# Change in volume per atom, maximum gap near the Fermi level and distance to the site's neighbours for point defects in crystals that contain molybdenum, as calculated

The following table holds 13 point defects in crystals that contain molybdenum. For each of them the change in volume per atom, maximum gap near the Fermi level and distance to the site's neighbours were calculated with PBE+D3(BJ), and the program used was VASP 6.6.1.

| crystal | crystal structure | defect | change in volume (%) | max. gap near the Fermi level (eV) | mean distance to neighbours (Å) |
|---|---|---|---|---|---|
| WMoSeS3 | P3m1 | P-doped, cell of 24 atoms | -1.450 | 0.626 | 2.41 |
| WMoSe3S | P3m1 | P-doped, cell of 24 atoms | -1.399 | 0.528 | 2.43 |
| WMo3Se4S4 | P3m1 | 8.33% P | -1.013 | 0.230 | 2.41 |
| MoTeSe | P-3m1 | S-doped, cell of 24 atoms | -0.691 | 0.292 | 2.42 |
| WMoSe4 | P-6m2 | Nb-doped, −1.2% biaxial strain in the (0001) plane, cell of 24 atoms | -0.410 | 0.745 | 2.55 |
| WMoS4 | P-3m1 | 4.17% Cl | -0.097 | 0.456 | 2.52 |
| WMo2Se3S3 | Cm | Br-doped, cell of 27 atoms | 0.027 | 0.611 | 2.61 |
| MoS2 | P6_3/mmc | Nb-doped, cell of 24 atoms | 0.356 | 0.554 | 2.43 |
| WMo3S8 | Pmm2 | Ta-doped, cell of 24 atoms | 0.536 | 0.619 | 2.43 |
| WMo3SeS7 | P3m1 | I-doped, cell of 48 atoms | 1.177 | 0.476 | 2.77 |
| Mo2TeSe3 | P3m1 | Sc-doped, cell of 24 atoms | 1.265 | 0.383 | 2.72 |
| MoSe2 | P6_3/mmc | I-doped, cell of 24 atoms | 1.390 | 0.479 | 2.75 |
| W2Mo2SeS7 | Cm | Sb-doped, cell of 24 atoms | 1.942 | 0.354 | 2.78 |

There is a tendency for the distance to the site's neighbours and the change in volume per atom to rise together: crystals with a larger distance to the site's neighbours usually have a larger change in volume per atom. One exception: Nb-doped WMoSe4 has a larger distance to the site's neighbours than Nb-doped MoS2 (2.55 Å against 2.43 Å), while its change in volume per atom is smaller (-0.410 % against 0.356 %). Of all the crystals in the table, Sb-doped W2Mo2SeS7 has the largest change in volume per atom, 1.942 %, and P-doped WMoSeS3 the smallest, -1.450 %.